This record gives calculated longitudinal speed of sound, bulk modulus, formation energy and elastic constant C33 for 12 crystals that contain gallium. The calculations were run in the unnamed code with r2SCAN.

\begin{tabular}{lrrrr}
\hline
crystal & longitudinal speed of sound (km/s) & bulk modulus (GPa) & formation energy (eV/atom) & C33 (GPa) \\
\hline
LiGa3As2Se2 (P-4m2) & 4.4 & 52.50 & -0.7442 & 72.6 \\
GaInSe3 (P6\_3/mmc) & 4.1 & 64.44 & -0.5078 & 116.3 \\
AlGaIn2Se6 (P-6m2) & 4.3 & 66.51 & -0.6129 & 122.5 \\
Ga3InAs4 (P3m1) & 4.7 & 66.91 & -0.4019 & 152.4 \\
Al5GaAs6 (P31m) & 5.8 & 75.28 & -0.5958 & 161.4 \\
YTiGa (P4/nmm) & 5.1 & 77.97 & -0.4934 & 128.6 \\
Lu2Ga8Cu (P4/mmm) & 4.0 & 80.48 & -0.3824 & 142.4 \\
HfZn3Ga3 (R-3m) & 4.5 & 87.87 & -0.1926 & 152.8 \\
GaInN2 (P3m1) & 6.3 & 160.12 & -0.2924 & 320.7 \\
ScGaO3 (P6\_3cm) & 8.0 & 197.62 & -2.9808 & 324.8 \\
LaYGa2O6 (P4/mmm) & 7.2 & 204.29 & -2.8366 & 357.9 \\
Sc3GaN4 (P4/mmm) & 9.2 & 212.72 & -1.6466 & 385.7 \\
\hline
\end{tabular}

Crystals with a higher elastic constant C33 generally had a higher longitudinal speed of sound as well. Against the tendency, Lu2Ga8Cu shows a higher elastic constant C33 than LiGa3As2Se2 (142.4 GPa vs. 72.6 GPa), while its longitudinal speed of sound is lower (4.0 km/s vs. 4.4 km/s).

The tendency likewise did not hold for HfZn3Ga3 and YTiGa. The elastic constant C33 of HfZn3Ga3 was higher at 152.8 GPa, compared with 128.6 GPa for YTiGa, while its longitudinal speed of sound was lower, at 4.5 km/s compared with 5.1 km/s. The highest longitudinal speed of sound in the table belonged to Sc3GaN4, at 9.2 km/s, and the lowest to Lu2Ga8Cu, at 4.0 km/s.